**Computed mean nearest-neighbour distance and maximum atomic spin moment of crystals of space group Fm-3m**

I calculated mean nearest-neighbour distance and maximum atomic spin moment for 20 crystals of space group Fm-3m with PBE, using VASP 6.6.1. The results are collected in the table below.

```
crystal    mean nearest-neighbour distance (Å)  max. spin moment of an atom (μB)
ZrCoF6                                    2.03                              2.72
Ca2ZrFeO6                                 2.06                              1.68
NaCa2OsO6                                 2.10                              0.33
MnHg2ReO6                                 2.11                              3.62
Sr2ZnReO6                                 2.13                              0.75
Sr2FeRuO6                                 2.13                              3.45
Ba2MnMoO6                                 2.17                              4.29
K2FeAgF6                                  2.23                              4.11
Rb2KCrF6                                  2.25                              2.81
Rb2KFeF6                                  2.27                              4.16
KAl2MoF6                                  2.33                              2.50
RbIn2MoF6                                 2.37                              2.52
CrMoSe6                                   2.42                              2.01
FeNi3                                     2.44                              2.85
CoCu3                                     2.48                              1.46
Ni3Pt                                     2.52                              0.60
Sr2CoWS6                                  2.53                              1.19
Li6MnCl8                                  2.56                              4.43
K2ReBr6                                   2.81                              2.35
Ti3Nb                                     2.83                              0.64
```

I see no clear relation between the mean nearest-neighbour distance and the maximum atomic spin moment in this table. I find the largest maximum atomic spin moment for Li6MnCl8 (4.43 μB) and the smallest for NaCa2OsO6 (0.33 μB).